Table of volume per atom and transverse speed of sound for crystals that contain magnesium

Each row of the table is one of 10 crystals that contain magnesium. The columns hold volume per atom and transverse speed of sound. These were obtained from calculations with rigid-ion Morse in LAMMPS. Some of the crystals listed exist only on paper. These calculations cannot show whether all of them can be made.

| crystal | volume per atom (Å³) | transverse speed of sound (km/s) |
|---|---|---|
| MgTiSnO5 (Cmc2_1) | 12.3 | 4.03 |
| MgTiO3 (C2/c) | 12.0 | 3.50 |
| Mg2GeSnO6 (Cm) | 11.9 | 3.47 |
| Mg2Zn2SiSnO8 (Imm2) | 10.6 | 3.22 |
| Mg4SiSnO8 (P2/m) | 10.3 | 4.21 |
| Mg4SiGeSn2O12 (R3) | 10.2 | 4.43 |
| Mg2TiSiO6 (R-3) | 9.9 | 4.60 |
| Mg4NiO5 (C2/m) | 9.5 | 5.00 |
| Mg2NiO3 (Immm) | 9.4 | 4.81 |
| Mg3ZnO4 (P4/mmm) | 9.4 | 4.82 |

As a rule, the volume per atom is smaller in crystals whose transverse speed of sound is higher. MgTiSnO5 and Mg2Zn2SiSnO8 are an example of an exception. Although the transverse speed of sound of MgTiSnO5 is higher, at 4.03 km/s against 3.22 km/s, its volume per atom is larger, at 12.3 Å³ against 10.6 Å³. Averaged over the 5 crystals that contain tin, the transverse speed of sound is 3.87 km/s. Averaged over the others, it is 4.55 km/s. Of all crystals in the table, Mg4NiO5 has the highest transverse speed of sound, with 5.00 km/s. Mg2Zn2SiSnO8 has the lowest, with 3.22 km/s.